# Transverse speed of sound and Young's modulus across crystals of space group P2/m

Here we have 11 crystals of space group P2/m, and the table gives their transverse speed of sound and Young's modulus as we calculate them with PET-OMAD-S in UPET. We don't compute the mean atomic mass. It follows directly from the chemical formula.

```
crystal    transverse speed of sound (km/s)  Young's modulus (GPa)  mean atomic mass (u)
HfTaNb2N4                             3.657                    400                    75
Sc2AlInN4                             4.683                    303                    36
YAl2InN4                              4.493                    302                    39
ScAlIn2N4                             4.029                    275                    45
NbW3                                  2.424                    260                   161
LaSc2AlN4                             3.916                    204                    39
Si3Ge                                 3.889                    120                    39
Nb3Ag                                 2.130                    115                    97
Si5Pb                                 2.886                     91                    58
BaCaSi4                               3.111                     86                    48
Ge3TeSe2                              2.251                     79                    84
```

The table shows a clear tendency. Crystals whose transverse speed of sound is higher mostly have a Young's modulus that is higher too. Compare ScAlIn2N4 with HfTaNb2N4. With 4.029 km/s against 3.657 km/s, ScAlIn2N4 has the higher transverse speed of sound, yet its Young's modulus of 275 GPa comes out lower than the 400 GPa we find for HfTaNb2N4. HfTaNb2N4 has the highest Young's modulus in the table, 400 GPa, and Ge3TeSe2 has the lowest, 79 GPa. The 5 crystals that contain nitrogen have a mean Young's modulus of 297 GPa, and the others have one of 125 GPa.